The estimated Vickers hardness and elastic constant C44 listed here for 10 crystals of space group P3m1 that contain arsenic are calculated values (GFN1-xTB, tblite 0.8.0). The mean atomic mass is taken from the formula, not computed.

| crystal | estimated Vickers hardness (GPa) | C44 (GPa) | mean atomic mass (u) |
|---|---|---|---|
| Al4As3P | 4.5 | 24.1 | 45.46 |
| Al6As5P | 4.4 | 25.5 | 47.29 |
| Al2Ga4As3P3 | 4.8 | 23.9 | 54.21 |
| GaAl3As4 | 4.3 | 23.2 | 56.29 |
| Al2GaAs3 | 4.3 | 25.0 | 58.08 |
| Al2Ga4As5N | 3.8 | 21.7 | 60.12 |
| Al2Ga4As5P | 4.5 | 23.1 | 61.54 |
| GaAlAs2 | 4.5 | 23.8 | 61.64 |
| AlGa2As3 | 4.3 | 25.2 | 65.20 |
| Ga5BAs6 | 4.3 | 28.1 | 67.41 |

Of all entries, Ga5BAs6 reaches the highest elastic constant C44, 28.1 GPa, while Al2Ga4As5N has the lowest elastic constant C44, 21.7 GPa. No pattern connecting elastic constant C44 and mean atomic mass emerges from this table.

Such calculations cannot tell whether all of these crystals can be prepared. Some of them are known only on paper.